Below are band gap, surface energy and ionisation energy of 11 films that contain nitrogen. The values come from PBEsol calculations run in VASP.

```
crystal	crystal structure	film	band gap (eV)	surface energy (J/m²)	ionisation energy (eV)
ScAl2Ga3N6(10-10)	P31m	14.5 Å	2.318	2.079	5.98
Ge2PNO(010)	Cc	12.4 Å	1.295	0.940	5.69
LiSi2N3(110)	Cmc2_1	13.8 Å	3.720	1.807	5.60
SrTaNO2(010)	Pmc2_1	23.0 Å	1.378	1.859	5.56
Al2In2AsN3(010)	Cm	7.0 Å	0.903	0.893	5.23
GaBN2(11-20)	R3m	4.3 Å	0.666	1.444	5.03
Hf2AgN3(11-20)	R-3m	6.5 Å	1.656	1.782	4.45
Sc2InN3(100)	C2/m	20.4 Å	0.735	1.057	4.14
Sc4GaN5(110)	C2/m	11.9 Å	0.686	2.698	3.57
Y4InN5(010)	Immm	9.7 Å	0.732	1.043	3.56
LiMgN(001)	Pnma	10.0 Å	0.429	1.865	2.91
```

The largest band gap in the table belongs to LiSi2N3(110) (3.720 eV), the smallest to LiMgN(001) (0.429 eV). In most pairs of crystals, the one with the higher ionisation energy also has the larger band gap. The tendency does not hold for Ge2PNO(010) and Hf2AgN3(11-20). Despite a higher ionisation energy (5.69 eV against 4.45 eV), Ge2PNO(010) has a smaller band gap, 1.295 eV against 1.656 eV.